## Results for crystals that contain aluminium: volume per atom and Debye temperature

Each of the 8 crystals that contain aluminium in the table was calculated with PBEsol in the unnamed plane-wave code, and the table gives the resulting volume per atom and Debye temperature.

```
crystal              volume per atom (Å³)  elastic Debye temperature (K)
AlGa3As2P2 (Pm)                    21.416                          389.0
ThAl4Co (Cmcm)                     17.603                          413.6
Ta2Al3Cu (R-3m)                    14.715                          492.9
Al3Co (P6_3/mmc)                   13.750                          561.5
Al4NiIr2Ru (Pmmm)                  12.925                          482.5
ScAl2InN4 (P-42m)                  12.482                          562.7
Nb3Al3C5 (P6_3/mmc)                11.054                          766.7
Sc2AlInO6 (R3)                     11.028                          608.9
```

The volume per atom ranges from 11.028 Å³ for Sc2AlInO6 to 21.416 Å³ for AlGa3As2P2. On the whole, volume per atom and Debye temperature move in opposite directions here: where the volume per atom is larger, the Debye temperature is mostly lower. The comparison of Ta2Al3Cu with Al4NiIr2Ru runs against the tendency: the volume per atom of Ta2Al3Cu is larger (14.715 Å³ against 12.925 Å³), whereas its Debye temperature is higher (492.9 K against 482.5 K). Although the volume per atom of Nb3Al3C5 (11.054 Å³) is close to that of Sc2AlInO6 (11.028 Å³), the two differ noticeably in Debye temperature, with 766.7 K against 608.9 K.